Using PBEsol as implemented in VASP 6.6.1, the density, elastic constant C44, Young's modulus and elastic constant C12 were computed for 6 crystals of space group P4/mmm that contain oxygen. The table summarizes these values.

```
crystal,density (g/cm³),C44 (GPa),Young's modulus (GPa),C12 (GPa)
SrHfAl2O6,6.97,147.3,344.78,141.5
SrZrSeO2,5.17,30.9,155.05,97.6
Rb2Zr2O5,4.86,35.9,105.44,128.1
YMgNO,4.75,119.8,278.38,66.6
LiAlO2,3.64,188.6,384.56,33.6
Ca3MgO4,3.40,82.7,204.59,66.8
```

Of all the entries, Ca3MgO4 shows the lowest density and SrHfAl2O6 the highest, with values of 3.40 g/cm³ and 6.97 g/cm³ respectively. In general, the density is higher where the elastic constant C12 is higher, with some exceptions. A case that does not fit is that of Rb2Zr2O5 and SrZrSeO2. The elastic constant C12 is 128.1 GPa for Rb2Zr2O5 and 97.6 GPa for SrZrSeO2, and the density is 4.86 g/cm³ and 5.17 g/cm³, so the crystal with the higher elastic constant C12 here has the lower density.

It should be kept in mind that such calculations do not establish whether each of these crystals can be synthesized. Some are known only as theoretical structures.